# Density of states near the Fermi level, mean nearest-neighbour distance and density of crystals that contain carbon

The table lists the density of states near the Fermi level, mean nearest-neighbour distance and density of 10 crystals that contain carbon. All values were calculated with r2SCAN+D3(BJ) in the unnamed plane-wave code.

| crystal | structure | DOS within 0.2 eV of the Fermi level (states/eV per atom) | mean nearest-neighbour distance (Å) | density (g/cm³) |
|---|---|---|---|---|
| MoSiC2 | P6_3mc | 0.30 | 1.92 | 5.34 |
| KC3 | I4/mcm | 2.31 | 2.02 | 1.11 |
| Ti3CN2 | P-3m1 | 0.37 | 2.11 | 5.31 |
| HfTi2CN2 | I4/mmm | 0.36 | 2.11 | 8.33 |
| CaGaC | P4/nmm | 0.75 | 2.12 | 3.91 |
| Nb5CN4 | R-3m | 0.40 | 2.19 | 8.23 |
| HfTaNbC3 | Imm2 | 0.28 | 2.24 | 11.80 |
| Hf3CN2 | P-3m1 | 0.25 | 2.26 | 13.49 |
| Zr3CN2 | P-3m1 | 0.29 | 2.29 | 7.07 |
| La3Ti3Al2C2 | P4mm | 0.69 | 2.35 | 5.36 |

Of the crystals listed, KC3 has the highest density of states near the Fermi level, at 2.31 states/eV per atom. The lowest density of states near the Fermi level belongs to Hf3CN2, at 0.25 states/eV per atom. The data show a tendency for the density of states near the Fermi level and the density to move in opposite directions. A crystal with a higher density of states near the Fermi level mostly has a lower density.

Nb5CN4 runs against this tendency when compared with MoSiC2. Its density of states near the Fermi level is higher, with 0.40 states/eV per atom as opposed to 0.30 states/eV per atom. Its density, however, is higher, with 8.23 g/cm³ as opposed to 5.34 g/cm³. A further exception is HfTi2CN2, which has a higher density of states near the Fermi level than Zr3CN2 (0.36 states/eV per atom against 0.29 states/eV per atom). Its density, however, is higher, at 8.33 g/cm³ against 7.07 g/cm³.